Computed bulk modulus, Young's modulus, formation energy and lattice parameter a for crystals of space group I-42m that contain tellurium

Using PET-OMat-S+D3(BJ) in UPET 0.3.1, bulk modulus, Young's modulus, formation energy and lattice parameter a were calculated for 9 crystals of space group I-42m that contain tellurium, and the table gives the results.

```
crystal,bulk modulus (GPa),Young's modulus (GPa),formation energy (eV/atom),a (Å)
K2AlInTe4,21.41,31.34,-0.7431,8.511
TlAgHg2Te4,38.35,33.88,-0.0612,6.536
InAgHg2Te4,41.11,35.68,-0.1414,6.519
AlAgHg2Te4,43.20,37.60,-0.1760,6.444
Cu2HgGeTe4,52.42,48.13,-0.0462,6.158
MgCu2GeTe4,50.96,47.79,-0.1978,6.116
Cd4TeSeS2,51.49,37.67,-0.5488,6.100
Zn2BeHgTe4,49.37,57.18,-0.2652,6.052
Al2CuAgTe4,53.31,45.62,-0.2425,6.051
```

In most cases, the lattice parameter a is smaller where the bulk modulus is higher. Compare Cu2HgGeTe4 with Zn2BeHgTe4: Cu2HgGeTe4 has the higher bulk modulus, 52.42 GPa against 49.37 GPa, and still its lattice parameter a (6.158 Å) is larger than that of Zn2BeHgTe4 (6.052 Å). Of the crystals in the table, K2AlInTe4 has the largest lattice parameter a, 8.511 Å, and Al2CuAgTe4 the smallest lattice parameter a, 6.051 Å. For the 3 crystals that contain aluminium, the mean lattice parameter a comes to 7.002 Å. The other crystals give a mean of 6.247 Å.